Crystals that contain oxygen: calculated density, volume per atom and band gap

This section collects the density, volume per atom and band gap of 10 crystals that contain oxygen. Every value was obtained from WC calculations carried out in Quantum ESPRESSO.

```
crystal	structure	density (g/cm³)	volume per atom (Å³)	band gap (eV)
FeO	rock salt	6.2	9.6	0.00
AlInO3	cubic perovskite	6.3	10.0	0.00
TaO	Pm-3m	13.2	12.4	0.00
NbO	Pm-3m	7.3	12.3	0.00
BaTaO3	cubic perovskite	9.0	13.5	0.00
MgGa4CdO8	F-43m	5.8	11.0	2.23
AlO	I4/mmm	2.8	12.9	2.64
LaYAl2O6	I-42m	6.0	10.5	3.61
LaYO3	P3m1	6.3	14.7	3.99
SiO2	P3_121	2.6	12.9	5.74
```

Comparing FeO with LaYO3 is instructive here: their density differs only slightly, 6.2 g/cm³ against 6.3 g/cm³, while their band gap is clearly different, 0.00 eV against 3.99 eV. Sorting the crystals by density reveals a general tendency for the band gap to be smaller where the density is higher. The trend does not hold for every pair. For LaYO3 the density is 6.3 g/cm³, higher than the 5.8 g/cm³ of MgGa4CdO8, but the band gap of LaYO3 is 3.99 eV, which is larger than the 2.23 eV found for MgGa4CdO8.